The table lists effective electron mass and band gap for 14 crystals of three elements. All values were calculated with r2SCAN+D3(BJ) in the unnamed plane-wave code.

```
crystal	structure	electron mass (mₑ)	band gap (eV)
Sn4TeS7	Fmm2	0.202	0.53
B2PN	P-6m2	0.119	0.56
In2TeSe	R3m	0.106	0.59
Mo2TeS3	Pmn2_1	0.584	0.78
GaInSe2	R3m	0.128	0.91
YSiTe3	P-31m	0.442	1.14
ZnSiN2	P3m1	0.267	1.25
AgNbO3	Fd-3m	0.463	1.32
SiGe3S8	I-42m	0.338	1.47
Al7As6P	R3	0.314	1.80
Na7LiSe4	P-43m	0.265	2.85
CaCl2O4	Ccce	0.751	2.91
Si3CO8	C2/m	0.780	3.67
LaAlO3	cubic perovskite	0.545	4.03
```

The largest band gap is found for LaAlO3, with 4.03 eV. The smallest is found for Sn4TeS7, with 0.53 eV. A larger band gap tends to go with a larger effective electron mass. This is a tendency, not a strict rule. Compare Na7LiSe4 with Mo2TeS3. The band gap is 2.85 eV for Na7LiSe4 and 0.78 eV for Mo2TeS3. The effective electron mass is 0.265 mₑ for Na7LiSe4 and 0.584 mₑ for Mo2TeS3, so Na7LiSe4 has the smaller effective electron mass despite its larger band gap. The 4 crystals that contain oxygen have a mean band gap of 2.98 eV. The others have a mean of 1.19 eV.